The table below lists the density, band gap and lattice parameter b of 9 crystals of space group Fmm2 that contain gallium, all calculated with PBEsol in Quantum ESPRESSO.

| crystal | density (g/cm³) | band gap (eV) | b (Å) |
|---|---|---|---|
| Al2Ga2AsP3 | 3.59 | 1.282 | 7.79 |
| Zr3HfGa2 | 8.38 | 0.000 | 9.29 |
| ZrHf3Ga2 | 11.01 | 0.000 | 9.40 |
| Al2GaIn5P8 | 4.21 | 1.216 | 8.07 |
| Al2GaInSb2As2 | 4.86 | 0.243 | 8.51 |
| Y2Sc4GaInN8 | 5.65 | 0.637 | 9.11 |
| Al2Ga2Sb3As | 4.84 | 0.303 | 8.51 |
| AlGaIn2As2P2 | 4.66 | 0.658 | 8.17 |
| Ga6Cu2AsP3Te4 | 5.37 | 0.224 | 8.08 |

As a rule of thumb for this table, the lattice parameter b is larger in crystals whose density is higher. Not every pair fits. Ga6Cu2AsP3Te4 has a density of 5.37 g/cm³ and Al2Ga2Sb3As one of 4.84 g/cm³, so the density of Ga6Cu2AsP3Te4 is higher, but the lattice parameter b of Ga6Cu2AsP3Te4 is smaller: 8.08 Å, compared with 8.51 Å for Al2Ga2Sb3As. The density spans from 3.59 g/cm³ for Al2Ga2AsP3 to 11.01 g/cm³ for ZrHf3Ga2.

These calculations say nothing about whether every crystal here can be synthesised. Some of them are known only from calculations.